Calculations with MACE-MPA-0, run in MACE 0.3.16, provide the mean nearest-neighbour distance and surface energy of the 13 films with (11-20) faces in the table below.

| crystal | crystal structure | film | mean nearest-neighbour distance (Å) | surface energy (J/m²) |
|---|---|---|---|---|
| FeNi(11-20) | WC type | 8.6 Å | 2.446 | 2.56 |
| GaAlN2(11-20) | R-3m | 8.9 Å | 1.984 | 1.86 |
| Co3Si2(11-20) | P-6m2 | 3.8 Å | 2.299 | 1.68 |
| NiMoP2(11-20) | P6_3/mmc | 5.0 Å | 2.286 | 1.68 |
| Y2O3(11-20) | P-3m1 | 9.2 Å | 2.222 | 1.37 |
| Al5Ni2(11-20) | R-3m | 7.0 Å | 2.456 | 1.22 |
| Al2CS(11-20) | R3m | 5.2 Å | 1.998 | 1.20 |
| Al4NiHg(11-20) | R-3m | 6.2 Å | 2.459 | 1.00 |
| Al2InP3(11-20) | P3m1 | 6.0 Å | 2.366 | 0.70 |
| PdPtBiSb(11-20) | P3m1 | 6.4 Å | 2.697 | 0.66 |
| CaGa2As2(11-20) | R-3m | 8.1 Å | 2.564 | 0.65 |
| ZnInNiBi(11-20) | P3m1 | 4.3 Å | 2.552 | 0.56 |
| CdS(11-20) | wurtzite | 6.2 Å | 2.524 | 0.34 |

The lowest surface energy belongs to CdS(11-20) (0.34 J/m²), the highest surface energy to FeNi(11-20) (2.56 J/m²). The surface energy and the mean nearest-neighbour distance tend to move in opposite directions: a higher surface energy usually comes with a smaller mean nearest-neighbour distance. FeNi(11-20) runs against this tendency: its surface energy is higher than that of Al2CS(11-20) (2.56 J/m² against 1.20 J/m²), yet its mean nearest-neighbour distance is larger (2.446 Å against 1.998 Å).